Results for sheets that contain antimony: minimum direct gap and mean nearest-neighbour distance

For 10 sheets that contain antimony, the minimum direct gap and mean nearest-neighbour distance were calculated with PBEsol using GPAW. The results are collected in the following table.

<table>
<tr><th>crystal</th><th>minimum direct gap (eV)</th><th>mean nearest-neighbour distance (Å)</th></tr>
<tr><td>TaSbC2</td><td>1.984</td><td>2.0861</td></tr>
<tr><td>AlGe2SbS5</td><td>0.756</td><td>2.5738</td></tr>
<tr><td>GaGe2SbS5</td><td>0.682</td><td>2.5778</td></tr>
<tr><td>InGe2SbS5</td><td>0.758</td><td>2.6231</td></tr>
<tr><td>GeSb2S4</td><td>0.406</td><td>2.6315</td></tr>
<tr><td>SbCl3</td><td>2.808</td><td>2.6589</td></tr>
<tr><td>Sb2TeSeS</td><td>1.091</td><td>2.8052</td></tr>
<tr><td>ZnBiSbTe4</td><td>0.807</td><td>2.9295</td></tr>
<tr><td>InSb3Te6</td><td>0.718</td><td>2.9642</td></tr>
<tr><td>InBi2SbTe6</td><td>0.920</td><td>2.9813</td></tr>
</table>

- The largest minimum direct gap in the table belongs to SbCl3 (2.808 eV), the smallest to GeSb2S4 (0.406 eV).
- In this table, the mean nearest-neighbour distance shows no clear dependence on the minimum direct gap.
- Dividing the table into the 4 crystals that contain germanium and the remainder gives mean minimum direct gaps of 0.651 eV and 1.388 eV, respectively.